For 6 crystals that contain molybdenum, we calculated the mean nearest-neighbour distance, formation energy and density with PW91 in ABINIT, and the results are listed in the table.

| crystal | mean nearest-neighbour distance (Å) | formation energy (eV/atom) | density (g/cm³) |
|---|---|---|---|
| AgMo (CsCl type) | 2.791 | 0.96 | 10.11 |
| AgMo (R-3m) | 2.771 | 0.51 | 10.22 |
| AgMo (Cmmm) | 2.664 | 0.50 | 10.25 |
| TiMoSi2 (P-6m2) | 2.584 | −0.34 | 5.51 |
| MoP (WC type) | 2.465 | −0.67 | 7.21 |
| MoSiC2 (R3m) | 1.935 | 0.24 | 5.25 |

The highest formation energy in the table belongs to AgMo (CsCl type), at 0.96 eV/atom, and the lowest to MoP, at −0.67 eV/atom. A higher formation energy usually goes with a larger mean nearest-neighbour distance in this table. This is a tendency, and it has exceptions. The tendency does not hold everywhere. Take MoSiC2 and TiMoSi2: MoSiC2 has the higher formation energy, 0.24 eV/atom against −0.34 eV/atom, but its mean nearest-neighbour distance of 1.935 Å is smaller than the 2.584 Å of TiMoSi2. If we split the table, the 3 crystals that contain silver average 0.66 eV/atom in formation energy, and the rest average −0.26 eV/atom.